**Point defects in crystals that contain sulfur: calculated maximum gap near the Fermi level and substitution energy**

The following values of maximum gap near the Fermi level and substitution energy were obtained from PBEsol calculations in VASP 6.6.1 for 8 point defects in crystals that contain sulfur.

```
crystal	crystal structure	defect	max. gap near the Fermi level (eV)	substitution energy (eV)
Mg2ZnCd2S5	Imm2	Te-doped, cell of 30 atoms	1.7	1.2
Sb4SeS5	P2_1/m	As-doped, cell of 40 atoms	0.8	1.4
Cs2S3	Cmc2_1	Se-doped, cell of 30 atoms	1.3	0.1
CdS	zinc blende	Be-doped, cell of 32 atoms	1.2	-0.5
KY2CuS4	Cmcm	Cl-doped, cell of 32 atoms	0.8	0.3
ZnGaPS	R3m	As-doped, cell of 28 atoms	1.7	2.3
Sb4Te3S3	–	Bi-doped, sheet, cell of 20 atoms	0.4	1.3
Zn3HgS4	Pm	P-doped, +2% biaxial strain in the (010) plane, cell of 32 atoms	0.9	2.2
```

Within this table, the substitution energy and the maximum gap near the Fermi level appear to be unrelated. Among the crystals listed, 3 contain zinc. Their mean maximum gap near the Fermi level is 1.4 eV, compared with 0.9 eV for the rest.

The energies listed are those of neutral defects, with the pure elements as the reservoir for exchanged atoms.